The table lists Young's modulus, elastic constant C44 and maximum zone-centre phonon frequency without LO shift for 12 crystals of three elements. All values were calculated with HSE06 in the unnamed code.

| crystal | Young's modulus (GPa) | C44 (GPa) | max. phonon at Γ, no LO shift (cm⁻¹) |
|---|---|---|---|
| La2CuPd (P4/mmm) | 47 | 12 | 116.90 |
| Lu3MgO (Pm-3m) | 130 | 62 | 349.30 |
| Zr2N2O (I4/mmm) | 119 | 20 | 758.20 |
| ZrCuN2 (P3m1) | 119 | 35 | 630.17 |
| YTaN2 (P6_3/mmc) | 451 | 185 | 692.31 |
| Ti3MoN4 (P-6m2) | 497 | 176 | 606.71 |
| Y3CdN (Pm-3m) | 162 | 73 | 343.09 |
| Y3Zn2Au (P4/mmm) | 95 | 47 | 157.15 |
| InNi2Au (P4/mmm) | 170 | 94 | 218.85 |
| InAuSn (half-Heusler) | 50 | 18 | 112.56 |
| ZrNbC2 (P-3m1) | 514 | 229 | 709.95 |
| Fe2PtSi (F-43m) | 176 | 74 | 257.14 |

At the top for Young's modulus stands ZrNbC2, with 514 GPa. At the bottom stands La2CuPd, with 47 GPa. Crystals with a higher Young's modulus tend to have a higher elastic constant C44. Zr2N2O and Y3Zn2Au go against this. Zr2N2O has the higher Young's modulus (119 GPa against 95 GPa) but the lower elastic constant C44 (20 GPa against 47 GPa).